## Survey of crystals that contain gallium: shear modulus and Debye temperature

This table gives calculated shear modulus and Debye temperature for 9 crystals that contain gallium. The method is PET-OMAD-S, and the program is UPET.

| crystal | structure | shear modulus (GPa) | elastic Debye temperature (K) |
|---|---|---|---|
| GaIn3Te4 | Pmmm | 18.15 | 179 |
| Ga2Pd | antifluorite | 19.55 | 205 |
| AlGaHgS4 | I-4 | 23.33 | 266 |
| GaIn3Cd2O8 | R-3m | 39.07 | 339 |
| Al2GaAsP2 | I-4m2 | 40.56 | 413 |
| AlGa2In2N5 | C222_1 | 74.53 | 499 |
| AlGaIn2N4 | Pm | 74.86 | 495 |
| Ba2TaGaO6 | P4/mmm | 97.03 | 492 |
| Sc2AlGaN4 | P4/mmm | 158.50 | 859 |

Of all entries, Sc2AlGaN4 shows the highest shear modulus and GaIn3Te4 the lowest shear modulus. As a rule, though not without exceptions, a higher Debye temperature goes with a higher shear modulus in this table. The tendency does not hold for AlGa2In2N5 and Ba2TaGaO6. The Debye temperature of AlGa2In2N5 is higher (499 K against 492 K), but its shear modulus is lower (74.53 GPa against 97.03 GPa).